We calculated the minimum direct gaps of 15 crystals of three elements with M06, using VASP, and the results are collected in the table. Before these calculations, the structures had been relaxed with a different method, r2SCAN. The mean atomic mass is not a calculated result. It follows directly from the formula.

```
crystal       structure  minimum direct gap (eV)  mean atomic mass (u)
NaPN2             I-42d                    7.447                    20
Al2BP3             P3m1                    2.827                    26
CuPN2             I-42d                    4.759                    31
Al3Ga2P5          I-4m2                    3.086                    38
AgPN2             I-42d                    4.956                    42
Al3Ga2As5         I-4m2                    2.453                    60
Be4Te3Se          P-4m2                    3.508                    62
Al3Ga2Sb5         I-4m2                    1.646                    83
Ca2AuAs         Heusler                    0.772                    88
MgZn2Te3           P3m1                    2.691                    90
ScAuGe     half-Heusler                    2.144                   105
MgCd2Te3           P3m1                    2.266                   105
Sr2AuAs         Heusler                    1.553                   112
MgHg2Te3           P3m1                    1.172                   135
Ba2AuAs         Heusler                    1.703                   137
```

As a rule, though not a strict one, the crystals with a larger minimum direct gap are those with a lower mean atomic mass. One exception is Ba2AuAs compared with Ca2AuAs. Although the minimum direct gap of Ba2AuAs is larger, at 1.703 eV against 0.772 eV, its mean atomic mass of 137 u is higher than the 88 u of Ca2AuAs.